We calculated the maximum shift of a host atom, defect formation energy and outward shift of the neighbours of 10 titanium vacancies with PET-OMat-S+D3(BJ) in UPET, and the table summarizes the results.

| crystal | crystal structure | defect | max. shift of a host atom (Å) | defect formation energy (eV) | mean outward shift of neighbours (Å) |
|---|---|---|---|---|---|
| SrLiTiH6 | F-43m | Ti vacancy, cell of 35 atoms | 0.549 | 4.668 | 0.2 |
| Li5TiP3 | C2/c | Ti vacancy, cell of 35 atoms | 0.558 | 6.214 | 0.4 |
| Zr2HfTiO8 | I-4 | Ti vacancy, cell of 47 atoms | 0.267 | 15.000 | 0.3 |
| ZrTiS4 | P3m1 | Ti vacancy, cell of 23 atoms | 0.092 | 7.595 | 0.0 |
| TiS2 | Fd-3m | Ti vacancy, cell of 23 atoms | 0.120 | 3.118 | 0.0 |
| TiO2 | Pbcn | Ti vacancy, cell of 23 atoms | 0.281 | 15.071 | 0.1 |
| TiSn3Se4S4 | P3m1 | Ti vacancy, cell of 47 atoms | 1.127 | 4.864 | 0.3 |
| BaTiO3 | R3m | Ti vacancy, −1.6% biaxial strain in the (0001) plane, cell of 34 atoms | 0.272 | 13.996 | 0.3 |
| Ti2BrN2Cl | R3m | Ti vacancy (site 2 of 2), cell of 23 atoms | 0.125 | 9.971 | 0.1 |
| HfTi3O8 | C222 | Ti vacancy (site 1 of 2), cell of 35 atoms | 0.500 | 15.233 | 0.2 |

- The maximum shift of a host atom ranges from 0.092 Å for the Ti vacancy in ZrTiS4 to 1.127 Å for the Ti vacancy in TiSn3Se4S4.
- Crystals with a larger maximum shift of a host atom mostly have a larger outward shift of the neighbours as well, though this is a tendency and not a strict rule.
- The trend does not hold for the Ti vacancy in SrLiTiH6 and the Ti vacancy in Zr2HfTiO8. The maximum shift of a host atom is 0.549 Å for the Ti vacancy in SrLiTiH6 and 0.267 Å for the Ti vacancy in Zr2HfTiO8, while the outward shift of the neighbours is 0.2 Å and 0.3 Å respectively, so the outward shift of the neighbours of the Ti vacancy in SrLiTiH6 is smaller.
- Another exception is found for the Ti vacancy in HfTi3O8 and the Ti vacancy in BaTiO3. With 0.500 Å, the Ti vacancy in HfTi3O8 has a larger maximum shift of a host atom than the Ti vacancy in BaTiO3 with 0.272 Å, while the outward shift of the neighbours of the Ti vacancy in HfTi3O8 (0.2 Å) is smaller than that of the Ti vacancy in BaTiO3 (0.3 Å).
- With maximum shifts of a host atom of 0.549 Å and 0.558 Å, the Ti vacancy in SrLiTiH6 and the Ti vacancy in Li5TiP3 are hardly different in this respect. Their outward shifts of the neighbours, 0.2 Å and 0.4 Å, are clearly apart.

For the defects, two points apply: they are neutral, and their energies are for atoms exchanged with the pure elements.